I calculated the electronic permittivity and minimum optical phonon frequency of 11 crystals that contain indium with r2SCAN, using the unnamed code, and collected the results in the following table.

```
crystal,electronic relative permittivity,min. optical phonon at Γ (cm⁻¹)
Sc2InN3 (Immm),8.393,141.07
Al2InN3 (P3m1),5.166,111.59
YScIn2N4 (R-3m),8.044,86.99
InPS4 (I-4),5.118,84.02
ZnIn2Se4 (I-4),6.757,67.45
In2O3 (C2/m),4.491,46.03
Al3In2AsP4 (R3m),8.304,45.45
InI3O9 (P6_3),3.552,45.38
Y2InCu3O6 (C2/m),4.766,36.57
YAl2InO6 (Cm),3.698,-60.47
Sr2NbInO6 (Fm-3m),4.242,-168.75
```

Sc2InN3 came out with the highest minimum optical phonon frequency, 141.07 cm⁻¹, and Sr2NbInO6 with the lowest minimum optical phonon frequency, -168.75 cm⁻¹. I found that a higher electronic permittivity usually went together with a higher minimum optical phonon frequency.

This did not hold for Al3In2AsP4 and Al2InN3. The electronic permittivity of Al3In2AsP4 was higher, 8.304 against 5.166, yet its minimum optical phonon frequency was lower, 45.45 cm⁻¹ against 111.59 cm⁻¹. Splitting the table into the 5 crystals that contain oxygen and the rest gave a mean minimum optical phonon frequency of -20.25 cm⁻¹ for the first group and 89.43 cm⁻¹ for the second.

Some frequencies in the phonon table were listed as negative. These were imaginary frequencies, and they showed that the structure was not stable in the form we calculated.